**Mean nearest-neighbour distance and work function of films that contain carbon**

In the table below, 9 films that contain carbon are listed together with their mean nearest-neighbour distance and work function, which were calculated with PBE using VASP.

| crystal | crystal structure | film | mean nearest-neighbour distance (Å) | work function (eV) |
|---|---|---|---|---|
| NbC(001) | rock salt | 4.5 Å | 2.14 | 3.379 |
| TaVC(11-20) | P3m1 | 6.1 Å | 2.03 | 3.582 |
| TaC(11-20) | P6_3mc | 5.1 Å | 2.03 | 4.060 |
| TiVC2(10-10) | R-3m | 3.5 Å | 1.98 | 3.793 |
| Zr3CN2(001) | I4/mmm | 7.0 Å | 2.26 | 2.382 |
| VAlC2(11-20) | P3m1 | 5.1 Å | 1.88 | 4.078 |
| SiC(010) | Cm | 8.4 Å | 1.72 | 4.864 |
| Ti2AlC(10-10) | P6_3/mmc | 10.6 Å | 2.26 | 3.723 |
| Hf4C3N(11-20) | R-3m | 6.6 Å | 2.14 | 3.245 |

SiC(010) is found to have the largest work function in the table (4.864 eV), while Zr3CN2(001) has the smallest (2.382 eV). As a rule, the crystals with the larger mean nearest-neighbour distance are those with the smaller work function. Ti2AlC(10-10) and NbC(001) run against this tendency. Although Ti2AlC(10-10) has the larger mean nearest-neighbour distance (2.26 Å, compared with 2.14 Å for NbC(001)), its work function of 3.723 eV is larger than the 3.379 eV of NbC(001).